The following table reports calculated values of the mean nearest-neighbour distance, band gap and density for 9 crystals that contain selenium, obtained at the r2SCAN level in VASP. Mean atomic masses are included for reference and follow from the formulas rather than from any calculation.

```
crystal              structure  mean nearest-neighbour distance (Å)  band gap (eV)  density (g/cm³)  mean atomic mass (u)
Cs2CdSeSO6                 R3m                                 1.97          3.820            4.825                    53
Mg2SeS                     R3m                                 2.48          3.414            2.724                    40
Sn2Pb2TeSe2S            P4/mmm                                 2.99          0.000            6.907                   121
In4HgSb4Se                  Cm                                 2.77          0.000            5.936                   123
LaAlSe3       cubic perovskite                                 2.66          0.000            5.626                    81
Sn3TeSe2                  Immm                                 3.02          0.000            6.142                   107
Zn6CdTe4Se3                R3m                                 2.55          0.573            5.529                    89
KNbSe3        cubic perovskite                                 2.76          0.000            4.627                    74
Cd3TeSe2                  P2/m                                 2.85          0.000            6.911                   104
```

Of the crystals in the table, Sn3TeSe2 has the largest mean nearest-neighbour distance, at 3.02 Å, while Cs2CdSeSO6 has the smallest, at 1.97 Å. Taken together, the entries show the band gap falling as the mean nearest-neighbour distance grows in most cases, so that a larger mean nearest-neighbour distance mostly goes with a smaller band gap.